For 17 crystals of three elements, we calculate the bulk modulus, shear modulus, minimum optical phonon frequency and maximum zone-centre phonon frequency without LO shift with PET-MAD-S 1.6, running the calculations in UPET, and collect the results in the table below.

| crystal | structure | bulk modulus (GPa) | shear modulus (GPa) | min. optical phonon at Γ (cm⁻¹) | max. phonon at Γ, no LO shift (cm⁻¹) |
|---|---|---|---|---|---|
| Y3AlP4 | Pm-3m | 80 | 49.8 | -157.11 | 295 |
| Sn3Se2S | Immm | 51 | 15.9 | -102.94 | 162 |
| CdPbSe2 | Pmn2_1 | 19 | 10.7 | 29.06 | 181 |
| Lu3ScAg4 | Im-3m | 72 | 33.7 | 36.53 | 164 |
| InCuTe2 | R-3m | 57 | 18.9 | 40.00 | 145 |
| AlGa3Bi4 | P-43m | 41 | 23.6 | 41.35 | 277 |
| SiPbC2 | P3m1 | 146 | 89.9 | 53.07 | 833 |
| ZnPbP2 | P-4m2 | 64 | 32.0 | 64.18 | 302 |
| In2CS | R3m | 73 | 31.6 | 70.20 | 546 |
| Al2CuAu | P3m1 | 104 | 34.4 | 77.65 | 348 |
| NbWMo2 | Cmm2 | 179 | 88.0 | 93.53 | 219 |
| Ta2VC3 | Immm | 250 | 159.3 | 95.26 | 644 |
| W4BO | I-4m2 | 296 | 99.9 | 98.54 | 732 |
| TiCu4Ir | F-43m | 184 | 88.1 | 99.31 | 391 |
| Ga6PN5 | Cm | 160 | 89.2 | 103.77 | 677 |
| ZrCuN2 | P3m1 | 204 | 70.2 | 110.83 | 686 |
| YSc2N3 | C2/m | 167 | 140.3 | 146.01 | 654 |

Where the maximum zone-centre phonon frequency without LO shift is higher, the shear modulus tends to be higher too. With a maximum zone-centre phonon frequency without LO shift of 546 cm⁻¹, In2CS outranks NbWMo2 at 219 cm⁻¹. Its shear modulus, however, comes out lower: 31.6 GPa for In2CS against 88.0 GPa for NbWMo2. Split the table in two: 3 crystals contain carbon and average a maximum zone-centre phonon frequency without LO shift of 674 cm⁻¹, and the remaining ones average 374 cm⁻¹. A minus sign in front of a phonon frequency marks it as imaginary. Whenever such a value appears, the structure is not stable in the form given here.